Computed elastic constant C33 and shear modulus of crystals of space group R3m that contain antimony

Using SevenNet 0.13.0 and SevenNet-l3i5, the elastic constant C33 and shear modulus were calculated for 18 crystals of space group R3m that contain antimony. The results are tabulated below.

```
crystal,C33 (GPa),shear modulus (GPa)
AlBSbAs,132.78,30.80
Ga5BiSb4,52.89,15.93
Al8Sb3AsP4,106.91,29.48
TiCrCoNiSb2,173.41,43.83
In5BiSb4,59.12,11.44
B4SbAs5,129.50,28.41
In5Sb4As,61.43,13.10
AlGaSbP,99.80,26.45
Al2SbAs,100.65,22.86
CaZrNi2Sb2,107.56,34.20
GaBSbAs,130.51,28.88
AlCdSbSe,73.57,15.70
Al4Sb2AsP,105.35,25.58
GaCdSbSe,70.10,15.90
CoRuSi2Sb2,183.88,32.16
GaHgSbS,71.46,16.44
GaIn3Sb2P2,80.75,18.45
Al2GaInSb4,63.23,15.85
```

- The elastic constants C33 range from 52.89 GPa for Ga5BiSb4 to 183.88 GPa for CoRuSi2Sb2.
- In general, the elastic constant C33 rises with the shear modulus, though not in every case.
- A case that does not fit is the comparison of Ga5BiSb4 (shear modulus 15.93 GPa, elastic constant C33 52.89 GPa) with AlCdSbSe (shear modulus 15.70 GPa, elastic constant C33 73.57 GPa), where the higher shear modulus is accompanied by a lower elastic constant C33.
- A mean elastic constant C33 of 66.13 GPa is found for the 4 crystals that contain indium, against 109.88 GPa for all other entries.